### Minimum direct gap and electron affinity across a set of films that contain mercury

The following table summarises calculated minimum direct gap and electron affinity for 8 films that contain mercury, obtained with PBE in CP2K 2026.2. Structural relaxation had been carried out with PBEsol before the properties were calculated.

```
crystal            crystal structure    film  minimum direct gap (eV)  electron affinity (eV)
Cd2Hg3Te3Se2(100)               Imm2   4.5 Å                     1.61                     3.5
Cd4HgSe4S(11-20)                 R3m   4.3 Å                     1.91                     3.7
ZnHgS2(11-20)                   P3m1   3.9 Å                     2.27                     3.8
Zn3CdHgS5(11-20)                 R3m   7.8 Å                     1.83                     4.2
Hg5TeSe2S2(100)                 Imm2   4.3 Å                     0.92                     4.2
Cd5HgTe3Se3(010)                  Cm  20.0 Å                     0.62                     4.6
Hg2SeS(010)                       Cm  10.6 Å                     0.74                     4.7
HgS(110)                 zinc blende   8.3 Å                     0.77                     4.8
```

Sorting the crystals by minimum direct gap reveals a general tendency for the electron affinity to be smaller where the minimum direct gap is larger. A counterexample is provided by ZnHgS2(11-20), whose minimum direct gap of 2.27 eV is larger than the 1.61 eV of Cd2Hg3Te3Se2(100), while its electron affinity of 3.8 eV is larger than that of Cd2Hg3Te3Se2(100), which is 3.5 eV. A further exception is found in HgS(110) and Cd5HgTe3Se3(010). With 0.77 eV, HgS(110) has a larger minimum direct gap than Cd5HgTe3Se3(010), which has 0.62 eV, but the electron affinity of HgS(110), 4.8 eV, is larger than the 4.6 eV of Cd5HgTe3Se3(010). Among all entries, the largest electron affinity is found for HgS(110) and the smallest electron affinity for Cd2Hg3Te3Se2(100), with values of 4.8 eV and 3.5 eV respectively.